# Crystals that contain zirconium and their mean nearest-neighbour distance and Poisson's ratio

The table lists 14 crystals that contain zirconium together with their mean nearest-neighbour distance and Poisson's ratio, as calculated with MACE-MPA-0 in MACE.

<table>
<tr><th>crystal</th><th>mean nearest-neighbour distance (Å)</th><th>Poisson's ratio</th></tr>
<tr><td>ZrHf3Al12 (Amm2)</td><td>2.81</td><td>0.23</td></tr>
<tr><td>Zr5Al2C3 (R-3m)</td><td>2.44</td><td>0.24</td></tr>
<tr><td>NaZr2BiO6 (C2/m)</td><td>2.09</td><td>0.26</td></tr>
<tr><td>Ba2ZrTiS6 (Fm-3m)</td><td>2.64</td><td>0.28</td></tr>
<tr><td>Zr2TiN3 (P-3m1)</td><td>2.23</td><td>0.28</td></tr>
<tr><td>Zr2SiN4 (spinel)</td><td>1.93</td><td>0.28</td></tr>
<tr><td>Zr3Hf2Pb5O15 (R3m)</td><td>2.13</td><td>0.31</td></tr>
<tr><td>ZrAlFe4 (Pmma)</td><td>2.51</td><td>0.31</td></tr>
<tr><td>Zr3N4 (Fd-3m)</td><td>2.14</td><td>0.34</td></tr>
<tr><td>ZrHfGe2O8 (P422)</td><td>1.88</td><td>0.35</td></tr>
<tr><td>Ba2ZrHfAg4O8 (P-1)</td><td>2.15</td><td>0.35</td></tr>
<tr><td>ScZrAgHg5 (Amm2)</td><td>2.98</td><td>0.36</td></tr>
<tr><td>ZrCoMoSi2 (I-4m2)</td><td>2.48</td><td>0.38</td></tr>
<tr><td>Zr2N2O (I4/mmm)</td><td>2.07</td><td>0.43</td></tr>
</table>

Zr2N2O comes out on top for Poisson's ratio with 0.43, while ZrHf3Al12 sits at the bottom with 0.23. The Poisson's ratio and the mean nearest-neighbour distance don't seem to be connected in any clear way here.